**Crystals that contain indium: elastic constant C12, minimum optical phonon frequency and elastic constant C33**

For 13 crystals that contain indium I computed the elastic constant C12, minimum optical phonon frequency and elastic constant C33 with SevenNet-0+D3(BJ) in SevenNet, and the results are collected in the table below. The mean atomic mass given in the table is derived from the formula alone.

| crystal | structure | C12 (GPa) | min. optical phonon at Γ (cm⁻¹) | mean atomic mass (u) | C33 (GPa) |
|---|---|---|---|---|---|
| Ga3InTe2Se2 | P3m1 | 24.9 | 15 | 92.1 | 34 |
| Ga2In2TeSe3 | P3m1 | 26.8 | 15 | 91.7 | 38 |
| In2HgS4 | I-4 | 27.8 | 48 | 79.8 | 46 |
| BaInAs | P3m1 | 28.8 | 74 | 109.0 | 44 |
| GaInS2 | P-6m2 | 34.5 | 25 | 62.2 | 53 |
| AlIn6Sb7 | R3 | 35.9 | 41 | 112.0 | 62 |
| Sr2TaInO6 | P4/mmm | 79.5 | −94 | 56.7 | 267 |
| Y6ScInN8 | R-3m | 109.1 | 50 | 50.3 | 271 |
| YScInN3 | P3m1 | 115.3 | 109 | 48.5 | 263 |
| ScGa6InN8 | R-3m | 145.9 | 42 | 43.1 | 420 |
| La2InFeO6 | R-3 | 154.5 | 33 | 54.4 | 213 |
| Sc2GaInO6 | P-6m2 | 158.1 | −127 | 37.0 | 221 |
| AlGa2InO6 | P-3m1 | 178.1 | 94 | 37.7 | 291 |

Looking at the elastic constant C33, the extremes are ScGa6InN8 at 420 GPa and Ga3InTe2Se2 at 34 GPa. There is a general tendency for the elastic constant C33 to be higher where the elastic constant C12 is higher, with some exceptions. One pair that goes against the trend is La2InFeO6 and Sr2TaInO6. The elastic constant C12 is 154.5 GPa for La2InFeO6 and 79.5 GPa for Sr2TaInO6, while the elastic constant C33 is 213 GPa and 267 GPa, so the elastic constant C33 of La2InFeO6 is lower despite its higher elastic constant C12. Sc2GaInO6 versus Y6ScInN8 breaks the pattern too. Although Sc2GaInO6 is the one with the higher elastic constant C12 (158.1 GPa, where Y6ScInN8 has 109.1 GPa), its elastic constant C33 is lower, with 221 GPa for Sc2GaInO6 compared with 271 GPa for Y6ScInN8. Splitting the table, the 3 crystals that contain nitrogen come to a mean elastic constant C33 of 318 GPa, and the others to 127 GPa. As for the phonon table, the negative frequencies are imaginary ones written with a minus sign. Their presence means this form of the structure is not stable.